Band gaps in crystals of three elements

The following table contains calculated band gaps for 12 crystals of three elements. The calculations used HSE06 as implemented in VASP. The crystal structures were relaxed beforehand with PBEsol, a different method from the one used for these values. Values of the mean atomic mass were not calculated but follow from the composition stated in the formula.

| crystal | mean atomic mass (u) | band gap (eV) |
|---|---|---|
| TiSi3O8 (P3) | 21.7 | 6.06 |
| YCrO3 (Pnma) | 37.8 | 4.06 |
| Hf2SeN2 (Immm) | 92.8 | 2.94 |
| In3BiO6 (R3) | 64.9 | 2.92 |
| Cd3Pb5O8 (Imm2) | 93.8 | 2.31 |
| AlCuSe2 (I-42d) | 62.1 | 2.27 |
| Ga4AsP3 (R3m) | 55.8 | 2.04 |
| LiAuI2 (R3m) | 114.4 | 1.67 |
| Sc3AlN4 (Cmmm) | 27.2 | 1.30 |
| NbRuSb (half-Heusler) | 105.2 | 1.02 |
| MgNi5Te6 (P-31m) | 90.3 | 0.00 |
| CrNF (Cmmm) | 28.3 | 0.00 |

The band gap does not vary in any consistent way with the mean atomic mass among these crystals. The 4 crystals that contain oxygen have a mean band gap of 3.84 eV, the others a mean of 1.41 eV.